The table below lists the effective electron mass and band gap of 8 crystals of three elements, all calculated with optB88-vdW in SIESTA. Before these calculations, the structures were relaxed using r2SCAN+D3(BJ), which is not the method used for the values here.

| crystal | electron mass (mₑ) | band gap (eV) |
|---|---|---|
| MgSn5O6 (P4mm) | 0.395 | 0.6 |
| B2PN (Amm2) | 0.479 | 1.1 |
| GaInS2 (P6_3mc) | 0.164 | 1.0 |
| In3Se2S (Cm) | 0.097 | 0.5 |
| HfSeS (P2_1/m) | 0.728 | 0.8 |
| PtSn2S6 (C2/m) | 0.450 | 1.2 |
| ZnSn5O6 (P4mm) | 0.393 | 0.6 |
| GaInSe2 (P3m1) | 0.099 | 0.5 |

As a general trend, a crystal with a larger band gap tends to have a larger effective electron mass too. The trend does not hold for GaInS2 and MgSn5O6. Although the band gap of GaInS2 is larger (1.0 eV against 0.6 eV), its effective electron mass of 0.164 mₑ is smaller than the 0.395 mₑ of MgSn5O6. The 3 crystals that contain indium have a mean effective electron mass of 0.120 mₑ, the others a mean of 0.489 mₑ. For the effective electron mass, the extremes are HfSeS (0.728 mₑ) and In3Se2S (0.097 mₑ), the former being the largest and the latter the smallest.